Calculated work function, density of states near the Fermi level and maximum atomic spin moment of films that contain cobalt

This table holds calculated work function, density of states near the Fermi level and maximum atomic spin moment of 16 films that contain cobalt. Method: LDA, program: VASP 6.6.1. The structures used here are PBE relaxations.

| crystal | crystal structure | film | work function (eV) | DOS within 0.2 eV of the Fermi level (states/eV per atom) | max. spin moment of an atom (μB) |
|---|---|---|---|---|---|
| Al2Co3Si(100) | – | 8 Å, Si at the surface | 4.78 | 1.1 | 0.926 |
| MnFe2CoNi2(001) | P2/m | 6.1 Å | 5.06 | 1.0 | 3.032 |
| Fe2CoPt(010) | Immm | 8.5 Å | 5.41 | 1.1 | 2.858 |
| LaCoSi(100) | P4/nmm | 10.1 Å | 3.21 | 0.6 | 0.000 |
| Co2Rh3Ir(100) | – | 13 Å, Co at the surface | 5.09 | 1.5 | 1.810 |
| Fe3Co(010) | Cmmm | 4.0 Å | 5.07 | 1.1 | 2.613 |
| MnFeCoPt(110) | P4mm | 8.2 Å | 5.11 | 0.8 | 3.768 |
| Fe2CoNi(100) | Imm2 | 7.4 Å | 4.62 | 1.1 | 2.851 |
| Fe3Co2(0001) | – | 8 Å, Co at the surface | 4.64 | 1.0 | 2.545 |
| ScTaFeCo(110) | P4mm | 8.7 Å | 4.34 | 0.8 | 0.000 |
| FeCoPd2(110) | Pmmm | 8.8 Å | 5.26 | 1.1 | 2.987 |
| FeCoB2(010) | Pmc2_1 | 11.8 Å | 4.97 | 0.8 | 1.993 |
| FeCoNi2B2(110) | Fmm2 | 7.3 Å | 4.98 | 1.0 | 2.512 |
| CoRh(11-20) | WC type | 8.0 Å | 4.77 | 1.8 | 1.944 |
| MnCo2Ni(110) | Pmm2 | 8.2 Å | 5.07 | 1.6 | 3.448 |
| CaCo2As2(101) | I4/mmm | 7.5 Å | 4.70 | 0.6 | 0.000 |

Where the maximum atomic spin moment is larger, the work function is usually larger too. The trend fails for Fe2CoNi(100) against Co2Rh3Ir(100). Maximum atomic spin moment: 2.851 μB and 1.810 μB. Work function: 4.62 eV and 5.09 eV. So Fe2CoNi(100) has the larger maximum atomic spin moment, yet its work function is smaller. Work function ranges from 3.21 eV for LaCoSi(100) to 5.41 eV for Fe2CoPt(010).